### Computed values for crystals of space group C2/m: mean nearest-neighbour distance, density and formation energy

Calculations with PBE in VASP gave the mean nearest-neighbour distance, density and formation energy of 14 crystals of space group C2/m. The table below shows the results. The mean atomic mass comes from the formula alone, not from the calculations.

```
crystal	mean nearest-neighbour distance (Å)	density (g/cm³)	formation energy (eV/atom)	mean atomic mass (u)
Ni4Pt3	2.5339	14.759	-0.0349	117
AuSbSe2	2.7779	8.288	-0.0701	119
NiWSi4	2.3748	6.822	-0.1774	59
Zr2TaMoC4	2.2521	8.920	-0.6484	63
HfMo3N4	2.1857	10.278	-0.6770	65
Hf3Ti2NbC6	2.2392	9.539	-0.8973	66
MgCdSe2O8	1.7510	4.194	-1.1426	35
YAl5N6	2.0080	4.427	-1.1428	26
Sc3Al2GaN6	2.1303	4.639	-1.2939	29
Sc4AlInN6	2.1963	4.967	-1.3529	34
Sc5InN6	2.2437	4.973	-1.5215	35
MgFeS2O8	1.5739	3.213	-1.5972	23
Mg9Zn2CdO12	2.1055	4.502	-2.3231	27
Sr2ScTaO6	2.1227	6.137	-3.2156	50
```

Among these crystals, the mean nearest-neighbour distance is largest for AuSbSe2 and smallest for MgFeS2O8. The values are 2.7779 Å and 1.5739 Å. Crystals with a higher mean atomic mass mostly have a larger mean nearest-neighbour distance as well. Compare HfMo3N4 and Sc5InN6. The mean atomic mass is 65 u for HfMo3N4 and 35 u for Sc5InN6. The mean nearest-neighbour distance is 2.1857 Å for HfMo3N4 and 2.2437 Å for Sc5InN6. So HfMo3N4 has the higher mean atomic mass but the smaller mean nearest-neighbour distance.